**Calculated density of states near the Fermi level and defect formation energy for boron interstitials in crystals that contain nitrogen**

Here we compare density of states near the Fermi level and defect formation energy for 11 boron interstitials in crystals that contain nitrogen. The values come from calculations with PBE, run in Quantum ESPRESSO.

| crystal | crystal structure | defect | DOS within 0.4 eV of the Fermi level (states/eV per atom) | defect formation energy (eV) |
|---|---|---|---|---|
| WN | wurtzite | B interstitial, cell of 37 atoms | 0.6 | 0.29 |
| Hf4Al2CN | P-3m1 | B interstitial, cell of 33 atoms | 0.4 | 0.49 |
| W3MoN4 | P3m1 | B interstitial, cell of 33 atoms | 0.6 | 0.59 |
| HfWN2 | P-6m2 | B interstitial, cell of 33 atoms | 0.4 | 1.04 |
| Hf4CS2N | P-3m1 | B interstitial, cell of 33 atoms | 0.3 | 1.70 |
| ZrNbN2 | P-6m2 | B interstitial, cell of 37 atoms | 0.3 | 3.52 |
| TaNbN2 | P-3m1 | B interstitial, +1.2% biaxial strain in the (0001) plane, cell of 33 atoms | 0.2 | 3.75 |
| VWN2 | P6_3/mmc | B interstitial, cell of 33 atoms | 0.3 | 3.84 |
| Hf5CN4 | R-3m | B interstitial, cell of 31 atoms | 0.2 | 3.95 |
| NbN | WC type | B interstitial, cell of 37 atoms | 0.2 | 4.28 |
| Nb8CN7 | P-3m1 | B interstitial, cell of 33 atoms | 0.3 | 5.25 |

As a rule, a higher defect formation energy goes with a lower density of states near the Fermi level. Some crystals may not follow it. The B interstitial in Nb8CN7 goes against this. Its defect formation energy is higher than that of the B interstitial in TaNbN2, 5.25 eV against 3.75 eV. Yet its density of states near the Fermi level is higher: 0.3 states/eV per atom against 0.2 states/eV per atom. The B interstitial in Nb8CN7 has the highest defect formation energy in the table, at 5.25 eV. The B interstitial in WN has the lowest defect formation energy, at 0.29 eV. The 4 crystals that contain niobium have a mean defect formation energy of 4.20 eV. The others average 1.70 eV.

For these defects, the charge is zero. Their energies are given for exchange of atoms with the pure elements.